# Crystals of space group Pmm2, calculated density and volume per atom

The following table contains calculated density and volume per atom for 8 crystals of space group Pmm2. The calculations used r2SCAN as implemented in VASP. Values of the mean atomic mass were not calculated but follow from the composition stated in the formula.

| crystal | density (g/cm³) | mean atomic mass (u) | volume per atom (Å³) |
|---|---|---|---|
| Ni2AgSn | 9.820 | 86.0 | 14.5 |
| NiPdSiGe | 8.103 | 66.5 | 13.6 |
| TaNb3N4 | 9.865 | 64.5 | 10.9 |
| Zr2HfTiN4 | 8.515 | 58.1 | 11.3 |
| TiTaSn2O6 | 7.115 | 56.2 | 13.1 |
| Nb3MoN4 | 8.386 | 53.8 | 10.7 |
| SiGe | 3.906 | 50.4 | 21.4 |
| Ti2NbMoSi4 | 5.535 | 49.6 | 14.9 |

The mean atomic mass and the density tend to increase together across the table. Although NiPdSiGe has a higher mean atomic mass than Zr2HfTiN4 (66.5 u and 58.1 u), its density of 8.103 g/cm³ is lower than the 8.515 g/cm³ of Zr2HfTiN4. For NiPdSiGe, the heavier atoms are more than offset by a larger volume per atom, 13.6 Å³ compared with 11.3 Å³ for Zr2HfTiN4, and NiPdSiGe is consequently less dense than Zr2HfTiN4.